Crystals of space group I4mm that contain nitrogen: Debye temperature, density, elastic constant C13 and lattice parameter c

For 9 crystals of space group I4mm that contain nitrogen we computed the Debye temperature, density, elastic constant C13 and lattice parameter c at the PBEsol level in the unnamed code. The results are given in the following table.

```
crystal,elastic Debye temperature (K),density (g/cm³),C13 (GPa),c (Å)
Zr2NbCN2,691.3,7.502,111.6,13.60
HfTi2CN2,728.3,8.421,113.8,13.15
HfTi2N2O,600.1,8.625,117.7,13.00
HfTaNbN3,485.3,12.641,123.1,13.34
Ti2VCN2,951.9,5.628,124.3,12.59
ZrTiVN3,760.4,6.399,128.7,12.94
Ti2NbC2N,882.9,6.196,129.4,12.96
Nb2VCN2,710.3,7.585,134.9,12.88
Ti2MoCN2,766.9,6.631,135.3,12.83
```

- For the Debye temperature, the range runs from 485.3 K for HfTaNbN3 up to 951.9 K for Ti2VCN2.
- There is a tendency for a higher Debye temperature to come with a lower density, with some exceptions.
- The trend does not hold for HfTi2CN2 and Zr2NbCN2. The Debye temperature is 728.3 K for HfTi2CN2 and 691.3 K for Zr2NbCN2, while the density is 8.421 g/cm³ for HfTi2CN2, which is higher than the 7.502 g/cm³ of Zr2NbCN2.
- On average, the Debye temperature is 604.6 K for the 3 crystals that contain hafnium and 793.9 K for all others.